Crystals of space group P-4m2 that contain phosphorus compared by c-axis lattice thermal conductivity at 300 K, lattice parameter a and bulk modulus

Each row of the table belongs to one of 6 crystals of space group P-4m2 that contain phosphorus and shows its c-axis lattice thermal conductivity at 300 K, lattice parameter a and bulk modulus, as UPET calculates them with PET-OMat-S.

| crystal | c-axis lattice thermal conductivity at 300 K (W/(m K)) | a (Å) | bulk modulus (GPa) |
|---|---|---|---|
| B2PN | 84.9 | 2.92 | 225 |
| B2SbP | 134.1 | 3.47 | 119 |
| Al3AsP2 | 26.6 | 3.95 | 77 |
| Al2AsP | 45.2 | 3.97 | 74 |
| Al2SbP | 27.7 | 4.14 | 63 |
| In3AsP2 | 22.5 | 4.27 | 54 |

Of all entries, B2PN has the highest bulk modulus, at 225 GPa, and In3AsP2 the lowest bulk modulus, at 54 GPa. The bulk modulus and the lattice parameter a put the crystals in exactly opposite orders. Crystals that contain arsenic, 3 in this table, reach a mean bulk modulus of 68 GPa, while the others average 136 GPa.